The table lists band gap and mean nearest-neighbour distance for 8 crystals that contain silicon, all computed with PBE+D3(BJ) in the unnamed code.

<table>
<tr><th>crystal</th><th>structure</th><th>band gap (eV)</th><th>mean nearest-neighbour distance (Å)</th></tr>
<tr><td>SiO2</td><td>I-42d</td><td>5.9</td><td>1.626</td></tr>
<tr><td>ZrSi2Te8C</td><td>P3m1</td><td>0.0</td><td>2.408</td></tr>
<tr><td>HfSiO4</td><td>F-43m</td><td>4.8</td><td>1.681</td></tr>
<tr><td>K2SiPbO4</td><td>Pmmm</td><td>0.0</td><td>2.115</td></tr>
<tr><td>Si2SeS3</td><td>Cm</td><td>2.3</td><td>2.168</td></tr>
<tr><td>TiSi4Sn3S16</td><td>I-4m2</td><td>0.5</td><td>2.261</td></tr>
<tr><td>SiSnSb2</td><td>R3m</td><td>0.0</td><td>2.658</td></tr>
<tr><td>ZnSiSb2</td><td>R3m</td><td>0.0</td><td>2.579</td></tr>
</table>

The largest mean nearest-neighbour distance belongs to SiSnSb2 (2.658 Å) and the smallest to SiO2 (1.626 Å). A larger mean nearest-neighbour distance usually goes with a smaller band gap. TiSi4Sn3S16 breaks the pattern relative to K2SiPbO4, with a larger mean nearest-neighbour distance (2.261 Å vs 2.115 Å) but a larger band gap (0.5 eV vs 0.0 eV).

Whether every crystal here can actually be made is not something these calculations tell you. Some are purely hypothetical.